## Crystals of space group R3m that contain phosphorus: estimated Vickers hardness, Poisson's ratio and elastic constant C13

This table contains calculated estimated Vickers hardness, Poisson's ratio and elastic constant C13 for 16 crystals of space group R3m that contain phosphorus. Method: SevenNet-l3i5. Program: SevenNet.

```
crystal	estimated Vickers hardness (GPa)	Poisson's ratio	C13 (GPa)
Ga2In3AsP4	5	0.254	33.4
Al2GaIn2P5	5	0.261	33.1
Ga5AsP4	6	0.273	36.3
AlGa4AsP4	6	0.276	37.0
Al4InP5	6	0.280	39.5
Ga4Sb2AsP	4	0.287	28.9
AlBP2	8	0.288	59.7
B5As4P	10	0.289	78.7
Ga5SbAs3P	4	0.293	36.2
Al5SbAs3P	4	0.293	38.1
Al5AsP4	6	0.295	45.8
In5As4P	4	0.298	30.9
Al4GaSb3P2	4	0.302	35.9
In5SbAs3P	3	0.303	28.3
Al4Sb2AsP	4	0.304	38.1
In2SbP	3	0.309	28.0
```

The elastic constant C13 is highest for B5As4P (78.7 GPa) and lowest for In2SbP (28.0 GPa). Crystals with a higher estimated Vickers hardness tend to have a higher elastic constant C13. Against the trend, Ga2In3AsP4, although its estimated Vickers hardness (5 GPa) is higher than that of Al5SbAs3P (4 GPa), has an elastic constant C13 of 33.4 GPa, which is lower than the 38.1 GPa of Al5SbAs3P. The values Al5SbAs3P 38.1 GPa, Ga5SbAs3P 36.2 GPa, In5SbAs3P 28.3 GPa show a fall in elastic constant C13 with each step down the group.